For 11 crystals that contain titanium, transverse speed of sound, mean nearest-neighbour distance and maximum zone-centre phonon frequency without LO shift were calculated with the unnamed plane-wave code at the PBE level, and the results are collected below. Unlike the other columns, the mean atomic mass comes from the formula and not from the calculations.

```
crystal                transverse speed of sound (km/s)  mean nearest-neighbour distance (Å)  mean atomic mass (u)  max. phonon at Γ, no LO shift (cm⁻¹)
Zr3TiO8 (C222)                                     3.06                                2.025                  37.5                                788.08
CaLaTi2O6 (Fm-3m)                                  4.24                                2.122                  37.1                                776.63
TiO2 (rutile)                                      5.13                                1.958                  26.6                                770.69
TiZnO3 (Pna2_1)                                    3.30                                1.895                  32.2                                749.93
TiSnPb2O6 (P4mm)                                   2.07                                2.061                  67.7                                728.23
TiVW2O8 (Immm)                                     3.92                                1.965                  49.5                                715.67
TiNbAlC (P6_3mc)                                   4.69                                2.322                  44.9                                637.13
Li2TiCoO4 (C2/m)                                   3.82                                2.027                  23.1                                580.69
CaTiTeO2 (P3m1)                                    2.45                                2.219                  49.5                                549.38
TiPtSi (half-Heusler)                              2.79                                2.555                  90.3                                280.92
TiVW2 (P2/m)                                       2.24                                2.661                 116.6                                276.36
```

- For transverse speed of sound, the range runs from 2.07 km/s for TiSnPb2O6 up to 5.13 km/s for TiO2.
- With some exceptions, the crystals whose mean atomic mass is higher show a lower transverse speed of sound.
- Against this trend, TiNbAlC has a higher mean atomic mass than TiZnO3 (44.9 u and 32.2 u), but its transverse speed of sound of 4.69 km/s is higher than the 3.30 km/s of TiZnO3.